Table of work function and density of states near the Fermi level for films that contain aluminium

This entry records work function and density of states near the Fermi level of 9 films that contain aluminium. The values were calculated with PBE, using SIESTA. The structures used here came from an earlier relaxation with PBEsol.

```
crystal	crystal structure	film	work function (eV)	DOS within 0.2 eV of the Fermi level (states/eV per atom)
MgAl(001)	P2/m	22.7 Å	3.35	0.404
AlFe(110)	CsCl type	10.1 Å	4.38	0.970
AlNi(110)	CsCl type	6.1 Å	4.55	0.515
Al3Ni2Au3(110)	P4mm	4.6 Å	4.54	0.557
Al4CuPt(11-20)	R-3m	8.2 Å	4.27	0.411
AlGaRu2(110)	P4/mmm	8.4 Å	4.50	0.968
Al3Ag(001)	C2/m	4.8 Å	4.01	0.385
TiTaAl4(010)	Amm2	7.8 Å	4.06	0.499
Al5Ga(100)	C2/m	6.0 Å	4.21	0.414
```

A tendency showed between density of states near the Fermi level and work function: the two mostly rose together. AlFe(110) and AlNi(110) did not fit the tendency. AlFe(110) had the higher density of states near the Fermi level, 0.970 states/eV per atom against 0.515 states/eV per atom, and still the smaller work function, 4.38 eV against 4.55 eV. The density of states near the Fermi level was almost equal for MgAl(001) and Al4CuPt(11-20), at 0.404 states/eV per atom and 0.411 states/eV per atom, while the work function differed clearly, at 3.35 eV and 4.27 eV.